Calculations with PW91 in VASP 6.6.1 give the ionisation energy, electron affinity and minimum direct gap of 13 films that contain germanium. The table collects the results. The structures used here come from an earlier relaxation with PBEsol.

| crystal | crystal structure | film | ionisation energy (eV) | electron affinity (eV) | minimum direct gap (eV) |
|---|---|---|---|---|---|
| HgGeSe2(100) | Pmn2_1 | 9.8 Å | 5.257 | 4.992 | 0.565 |
| Ge2SnTe2Se(010) | Cm | 6.3 Å | 4.661 | 4.238 | 0.716 |
| Si3Ge(11-20) | R3m | 9.7 Å, H-capped | 4.680 | 3.638 | 1.043 |
| SiGe3(11-20) | P3m1 | 9.9 Å, H-capped | 4.586 | 3.439 | 1.361 |
| Cu2GeS3(010) | Cc | 16.7 Å | 5.106 | 4.659 | 0.447 |
| Ge2Sb2Te5(010) | Cm | 12.0 Å | 4.541 | 4.121 | 0.420 |
| TaGe2Sb(11-20) | R3m | 3.7 Å | 4.888 | 4.379 | 0.553 |
| Si3GeC2(110) | C222_1 | 9.1 Å | 4.696 | 4.255 | 0.728 |
| SiGe4Sn(11-20) | P3m1 | 8.2 Å, H-capped | 4.558 | 3.585 | 1.194 |
| GeSnO4(010) | P2_1/c | 9.3 Å | 8.159 | 6.372 | 1.788 |
| SiGe(110) | zinc blende | 5.9 Å, H-capped | 4.775 | 3.229 | 1.546 |
| Cs2GeCl6(111) | Fm-3m | 17.7 Å | 6.592 | 4.284 | 2.308 |
| SiGeSn2(11-20) | R3m | 8.5 Å, H-capped | 4.571 | 3.829 | 0.974 |

On the whole, the electron affinity is larger where the ionisation energy is higher. This is a tendency, not a law. SiGe(110) is an exception. Its ionisation energy is higher than that of Ge2Sb2Te5(010) (4.775 eV against 4.541 eV). Yet its electron affinity, 3.229 eV, is smaller than that of Ge2Sb2Te5(010), 4.121 eV. Of all entries, GeSnO4(010) has the largest electron affinity (6.372 eV). At the other end stands SiGe(110), with 3.229 eV. Of the crystals listed, 6 contain silicon. Their mean electron affinity is 3.663 eV. The mean for the remainder is 4.721 eV.